For this exercise we take 8 crystals of space group Cm and tabulate their maximum atomic spin moment, density of states near the Fermi level, degree of spin polarisation near the Fermi level and formation energy, values that were calculated with PBEsol using VASP 6.6.1.

```
crystal    max. spin moment of an atom (μB)  DOS within 0.2 eV of the Fermi level (states/eV per atom)  degree of spin polarisation (%)  formation energy (eV/atom)
CoNi2Cu3                                1.6                                                      1.315                               72                      0.1580
Fe3Ag3Se4                               2.9                                                      1.008                               45                      0.0799
CoNiCu                                  1.6                                                      1.095                               69                      0.0772
Fe3CoNiPd                               2.7                                                      0.836                               58                      0.0197
Fe2CoNiB2                               1.9                                                      0.942                               42                     −0.3171
FeNi3B4                                 0.4                                                      0.387                               20                     −0.3554
FeCo3B4                                 0.5                                                      0.472                               13                     −0.4518
CrMoN3F3                                1.0                                                      0.219                               47                     −0.9864
```

As a rule, though not without exceptions, a higher density of states near the Fermi level goes together with a higher formation energy in this table. CoNiCu and Fe3Ag3Se4 go against this tendency. CoNiCu has the higher density of states near the Fermi level (1.095 states/eV per atom against 1.008 states/eV per atom), yet its formation energy is lower: 0.0772 eV/atom against 0.0799 eV/atom. Averaging the density of states near the Fermi level over the 5 crystals that contain cobalt gives 0.932 states/eV per atom, compared with 0.538 states/eV per atom for the rest. Of all the crystals in the table, CoNi2Cu3 has the highest density of states near the Fermi level, 1.315 states/eV per atom, and CrMoN3F3 the lowest, 0.219 states/eV per atom.